We computed density of states near the Fermi level, surface energy, work function and mean nearest-neighbour distance with PBE in VASP 6.6.1 for 9 films with (110) faces, and the table gives the results.

```
crystal       crystal structure    film  DOS within 0.2 eV of the Fermi level (states/eV per atom)  surface energy (J/m²)  work function (eV)  mean nearest-neighbour distance (Å)
Ni2SiGe(110)               Pmm2   4.6 Å                                                      0.403                   0.81               4.745                                2.349
CuW(110)                 P4/mmm  11.2 Å                                                      0.842                   2.44               4.401                                2.589
ZrN(110)              rock salt   8.1 Å                                                      0.547                   2.61               2.939                                2.193
LaMgHg2(110)            Heusler   7.9 Å                                                      0.884                   0.73               3.466                                3.153
Ni3Sn4(110)                C2/m   3.9 Å                                                      0.779                   1.00               4.342                                2.540
HfN(110)              rock salt   8.0 Å                                                      0.616                   2.71               3.755                                2.177
Zr2CuOs(110)             P4/mmm   4.6 Å                                                      0.923                   1.54               3.857                                2.655
AlNi(110)             CsCl type  10.2 Å                                                      0.506                   1.57               4.770                                2.468
Li(110)                     bcc   4.9 Å                                                      0.514                   0.49               3.380                                2.842
```

As a rule, crystals with a larger mean nearest-neighbour distance here have a lower surface energy, though not every pair follows it. Look at CuW(110) and Ni2SiGe(110) to see that the rule is not strict: CuW(110) has a larger mean nearest-neighbour distance (2.589 Å against 2.349 Å), but a higher surface energy (2.44 J/m² against 0.81 J/m²). Of all entries, HfN(110) has the highest surface energy, at 2.71 J/m², and Li(110) the lowest, at 0.49 J/m².